For 9 crystals of space group R-3c that contain sulfur, we calculated the elastic constant C13 and lattice parameter c with MACE-MPA-0 as implemented in MACE 0.3.16.

| crystal | C13 (GPa) | c (Å) |
|---|---|---|
| Al2S3 | 57.3 | 16.50 |
| AlInS3 | 39.7 | 16.62 |
| LiNbS3 | 46.0 | 16.87 |
| AlGaS3 | 35.5 | 16.99 |
| LuScS3 | 39.4 | 17.44 |
| In2S3 | 51.8 | 17.78 |
| ZrHgS3 | 54.8 | 18.47 |
| ScBS3 | 50.2 | 18.98 |
| ZnCS3 | 41.6 | 19.12 |

Al2S3 shows the highest elastic constant C13, 57.3 GPa. At the other end, AlGaS3 has the lowest elastic constant C13, 35.5 GPa. For these crystals, knowing the lattice parameter c says little about the elastic constant C13.